The band gaps of 7 crystals of space group Cmmm that contain oxygen were calculated with TPSS, using VASP 6.6.1, and are collected in the table. The calculations used structures previously relaxed with r2SCAN. The mean atomic mass follows from the formula alone and was not calculated.

```
crystal,mean atomic mass (u),band gap (eV)
CaZnO2,34.4,1.9
HfTi3O8,37.5,1.4
WSO6,39.0,1.1
Zr3HfO8,48.3,3.5
VIrO4,51.2,0.0
ZnCdO2,52.4,0.2
IrWO4,73.3,0.0
```

Across the table, band gap and mean atomic mass tend to run in opposite directions: crystals with a larger band gap mostly have a lower mean atomic mass. Zr3HfO8 and HfTi3O8 depart from this tendency. Zr3HfO8 has the larger band gap (3.5 eV against 1.4 eV), yet its mean atomic mass (48.3 u) is higher than that of HfTi3O8 (37.5 u).